### Films that contain nickel: calculated surface energy and mean nearest-neighbour distance

Below, 12 films that contain nickel are listed together with their surface energy and mean nearest-neighbour distance, which were obtained from MACE-MPA-0 calculations in MACE.

| crystal | crystal structure | film | surface energy (J/m²) | mean nearest-neighbour distance (Å) |
|---|---|---|---|---|
| Ni3Sn4(001) | C2/m | 10.2 Å | 0.844 | 2.58 |
| NiP2(001) | Pa-3 | 10.8 Å | 0.907 | 2.21 |
| NiPdGe2(010) | Pmc2_1 | 12.0 Å | 1.315 | 2.44 |
| NiPd3(001) | C2/c | 4.4 Å | 1.369 | 2.61 |
| CoNiSi2(100) | P2_1 | 4.5 Å | 1.382 | 2.31 |
| Co2NiSi6(10-10) | P-3m1 | 13.1 Å | 1.642 | 2.29 |
| MnNi(110) | P4/mmm | 8.2 Å | 1.697 | 2.48 |
| NiSi(001) | Pnma | 5.6 Å | 1.808 | 2.28 |
| Al2CoNi(100) | P2_1 | 13.8 Å | 1.917 | 2.40 |
| Al3NiRu2(100) | Cmmm | 6.2 Å | 2.223 | 2.54 |
| FeNiB2(010) | P2_1/m | 4.5 Å | 2.460 | 1.93 |
| NiPtW(100) | Imm2 | 6.8 Å | 2.624 | 2.58 |

The values show no evident connection between the surface energy and the mean nearest-neighbour distance. Of all entries, NiPd3(001) has the largest mean nearest-neighbour distance, at 2.61 Å, while FeNiB2(010) has the smallest, at 1.93 Å.